### Exercise: comparing shear modulus and volume per atom across crystals of space group I4/mmm

Using PBEsol as implemented in GPAW, the shear modulus and volume per atom were calculated for 13 crystals of space group I4/mmm. The results are shown below.

| crystal | shear modulus (GPa) | volume per atom (Å³) |
|---|---|---|
| Ca4As2O | 43.60 | 22.22 |
| Ca2PbN2 | 61.53 | 17.08 |
| V2Ga | 91.82 | 13.60 |
| Li2PtH4 | 16.39 | 9.21 |
| BaPd2P2 | 51.17 | 18.46 |
| Pb3SeS2 | 30.92 | 26.52 |
| Ca4Bi2O | 31.47 | 25.88 |
| WMo2 | 137.31 | 15.44 |
| Li2PdH4 | 14.26 | 9.16 |
| Ca2ZnN2 | 48.14 | 15.69 |
| Ba2TiO4 | 59.53 | 15.10 |
| Na | 2.80 | 36.28 |
| SrCa2F6 | 37.83 | 14.18 |

For this set, the shear modulus and the volume per atom appear to be unrelated. In this set, no crystal has a shear modulus above that of WMo2 (137.31 GPa), and none has one below that of Na (2.80 GPa).